# Table of minimum direct gap, volume per atom, formation energy and effective electron mass for crystals that contain bismuth

In this exercise we look at 9 crystals that contain bismuth. Their minimum direct gap, volume per atom, formation energy and effective electron mass were calculated with r2SCAN, using the unnamed code, and are listed in the table.

```
crystal,structure,minimum direct gap (eV),volume per atom (Å³),formation energy (eV/atom),electron mass (mₑ)
YBiTeO2,I4mm,1.808,19.70,-2.1093,0.223
Na6BiSb,P-6m2,0.564,29.92,-0.5378,0.076
LuBiO4,I4_1/a,1.202,12.71,-2.1771,0.296
Ba2TaBiO6,Fm-3m,3.011,15.93,-2.7545,0.772
LaGa2BiO6,I-42m,3.064,11.63,-2.2696,0.369
LaGa2BiO6,P-3m1,3.103,13.82,-2.1705,0.530
K3Na3Bi2,P-6m2,0.354,38.24,-0.4681,0.063
ScBiO3,I4/mcm,1.651,12.99,-2.4029,0.322
KTaBi2O6,P4mm,2.253,15.58,-1.9497,0.391
```

A higher formation energy mostly goes with a larger volume per atom in this table. Compare LuBiO4 with Ba2TaBiO6. The formation energy of LuBiO4 is higher (−2.1771 eV/atom against −2.7545 eV/atom), while its volume per atom is smaller (12.71 Å³ against 15.93 Å³). The volume per atom ranges from 11.63 Å³ for LaGa2BiO6 (I-42m) to 38.24 Å³ for K3Na3Bi2.